### Band gaps across crystals of space group I4/mmm that contain oxygen

This table covers 8 crystals of space group I4/mmm that contain oxygen. Its columns give the band gaps, computed with PBEsol using VASP 6.6.1. The geometries were fixed in advance. They had been relaxed with PBE. The mean atomic mass needs no calculation of this kind. You can read it off the formula.

<table>
<tr><th>crystal</th><th>mean atomic mass (u)</th><th>band gap (eV)</th></tr>
<tr><td>Ca3Zr2O7</td><td>34.6</td><td>3.0</td></tr>
<tr><td>Nb2O5</td><td>38.0</td><td>0.9</td></tr>
<tr><td>Sr4Ti3O10</td><td>38.5</td><td>1.7</td></tr>
<tr><td>Sr3Zr2O7</td><td>46.4</td><td>3.1</td></tr>
<tr><td>SrLi2Ta2O7</td><td>47.9</td><td>2.1</td></tr>
<tr><td>Ba3Zr2O7</td><td>58.9</td><td>3.1</td></tr>
<tr><td>Ba2SnO4</td><td>65.3</td><td>2.4</td></tr>
<tr><td>Sr4Bi2O</td><td>112.1</td><td>0.9</td></tr>
</table>

Put the band gap next to the mean atomic mass. No clear pattern shows up in this set. Group the crystals. The 3 that contain zirconium have a mean band gap of 3.1 eV. The remaining ones have a mean of 1.6 eV.